## How crystals that contain carbon differ in maximum zone-centre phonon frequency without LO shift, minimum optical phonon frequency and density

Calculations with PBE in VASP give the maximum zone-centre phonon frequency without LO shift, minimum optical phonon frequency and density of 11 crystals that contain carbon, collected in the table below.

```
crystal,structure,"max. phonon at Γ, no LO shift (cm⁻¹)",min. optical phonon at Γ (cm⁻¹),density (g/cm³)
Hf3TiC2N2,P4mm,611.4,107.5,11.293
HgSnCO,R3m,564.8,37.3,8.360
TiNbC2,P4/mmm,594.3,255.9,6.359
LiCo3C,Pm-3m,642.4,129.5,6.307
TiVC2,Pmmm,661.0,-218.3,5.087
NbSiC2,P-4m2,676.2,195.2,4.823
Zr3Si5C8,P3m1,859.0,-26.8,4.179
Si4SnC5,P3m1,905.4,101.4,4.166
SiC3,P3m1,1090.5,324.8,3.251
K2CO3,P6_3/mmc,1371.9,44.1,2.218
LiBC,P6_3/mmc,1165.0,170.9,2.151
```

Where the maximum zone-centre phonon frequency without LO shift is higher, the density is mostly lower. Hf3TiC2N2 and HgSnCO go against this tendency. Hf3TiC2N2 has the higher maximum zone-centre phonon frequency without LO shift (611.4 cm⁻¹ against 564.8 cm⁻¹), yet its density is higher than that of HgSnCO: 11.293 g/cm³ compared with 8.360 g/cm³. Looking at density alone, Hf3TiC2N2 leads with 11.293 g/cm³, and LiBC trails with 2.151 g/cm³. Among the phonon frequencies listed, negative values mark imaginary frequencies, and those indicate that the structure is not stable in its present form.